Calculations with rev-vdW-DF2, run in VASP, supplied the volume per atom, density of states near the Fermi level and formation energy of the 10 crystals of two elements collected in the table below. The mean atomic mass shown alongside follows from the formula alone and is not a calculated result.

```
crystal  structure  volume per atom (Å³)  DOS within 0.2 eV of the Fermi level (states/eV per atom)  formation energy (eV/atom)  mean atomic mass (u)
AlRh     CsCl type                 13.35                                                       0.27                       −1.07                    65
AlRu     CsCl type                 13.38                                                       0.81                       −0.63                    64
TaAs       WC type                 17.43                                                       0.15                       −0.54                   128
CuO2      I4_1/amd                 10.86                                                       1.02                       −0.19                    32
RuSe4         C2/m                 21.24                                                       0.32                       −0.16                    83
Ta2Mo3        C2/m                 16.44                                                       0.56                       −0.10                   130
CuAu7        Fm-3m                 16.93                                                       0.31                        0.00                   180
Ga4N         P-43m                 16.81                                                       0.47                        0.18                    59
AuO2          Fmmm                 16.53                                                       0.80                        0.19                    76
BS       NiAs type                 10.88                                                       0.19                        0.77                    21
```

In most cases, the crystals with the higher mean atomic mass are also the ones with the larger volume per atom. The trend does not always hold. AlRh has a higher mean atomic mass than Ga4N (65 u against 59 u), yet its volume per atom is smaller: 13.35 Å³ compared with 16.81 Å³. Of all the crystals listed, RuSe4 has the largest volume per atom, namely 21.24 Å³, and CuO2 the smallest, namely 10.86 Å³.